### Selected films that contain aluminium and their calculated work function and surface energy

Listed below are 12 films that contain aluminium together with their work function and surface energy. These quantities were computed with PBEsol, and the calculations were run in GPAW.

```
crystal          crystal structure    film  work function (eV)  surface energy (J/m²)
Ti2Al3Co(110)                 P4mm   4.1 Å                 4.1                   1.75
Al3Ni2Cu(010)                 Cmmm  18.4 Å                 4.7                   1.72
SrAl2Si2(11-20)              P-3m1   6.3 Å                 3.8                   0.95
BaAlSi(11-20)                P-6m2   4.3 Å                 3.1                   0.90
AlGa(100)                     Cmmm  10.1 Å                 4.3                   0.82
AlGaCo2(110)                P4/mmm   6.0 Å                 4.9                   2.09
AlCd(10-10)                   R-3m   3.4 Å                 4.3                   0.75
TiTaAl2(110)                  Pmmm   6.9 Å                 4.5                   2.00
YAl3(0001)                P6_3/mmc   4.6 Å                 3.7                   1.27
Mn2AlAu(110)                  Pmmm   4.5 Å                 4.6                   1.53
AlGaRu2(110)                P4/mmm   6.3 Å                 4.8                   2.23
AlIr(110)                CsCl type   4.2 Å                 5.1                   2.41
```

The work function ranges from 3.1 eV for BaAlSi(11-20) to 5.1 eV for AlIr(110). A higher surface energy is, for the most part, accompanied by a larger work function. YAl3(0001) and AlCd(10-10) do not follow the tendency. The surface energy is 1.27 J/m² for YAl3(0001) and 0.75 J/m² for AlCd(10-10), so higher for YAl3(0001), while the work function of YAl3(0001) (3.7 eV) is smaller than that of AlCd(10-10) (4.3 eV). A further exception is found for Ti2Al3Co(110) and Mn2AlAu(110): Ti2Al3Co(110) has the higher surface energy of the two (1.75 J/m² against 1.53 J/m²), yet its work function of 4.1 eV is smaller than that of Mn2AlAu(110) (4.6 eV).